Worked example: substitution energy, distance to the site's neighbours and change in volume per atom of sulfur-doped crystals

The substitution energy, distance to the site's neighbours and change in volume per atom of 9 sulfur-doped crystals were calculated with MACE-MPA-0 in MACE, and the results are collected in the following table.

| crystal | crystal structure | defect | substitution energy (eV) | mean distance to neighbours (Å) | change in volume (%) |
|---|---|---|---|---|---|
| In7Sb2As5 | C2/m | S-doped, cell of 28 atoms | −1.1 | 2.873 | −1.628 |
| ZrOsP | P-62m | S-doped, cell of 27 atoms | 0.7 | 2.569 | 0.086 |
| Al3CuAs2Se2 | P-4m2 | S-doped, cell of 32 atoms | −0.3 | 2.469 | −1.147 |
| SiGe | zinc blende | S-doped, cell of 54 atoms | 0.7 | 2.455 | −0.452 |
| NbN | WC type | S-doped, cell of 36 atoms | 2.4 | 2.360 | 2.309 |
| RhB | NiAs type | S-doped, cell of 32 atoms | 1.7 | 2.301 | 1.911 |
| TiN | rock salt | S-doped, cell of 32 atoms | 2.4 | 2.298 | 3.164 |
| AlN | zinc blende | S-doped, cell of 54 atoms | 2.4 | 2.217 | 2.865 |
| Si2GeN4 | Imma | S-doped, cell of 28 atoms | 3.5 | 2.180 | 5.161 |

The change in volume per atom is largest for S-doped Si2GeN4, at 5.161 %, and smallest for S-doped In7Sb2As5, at −1.628 %. If we order the crystals by change in volume per atom, the substitution energy mostly increases along the list, so a larger change in volume per atom tends to come with a higher substitution energy. The 4 crystals that contain nitrogen have a mean change in volume per atom of 3.375 %, while the others average −0.246 %. The defects are neutral, and their energies refer to atoms exchanged with the pure elements.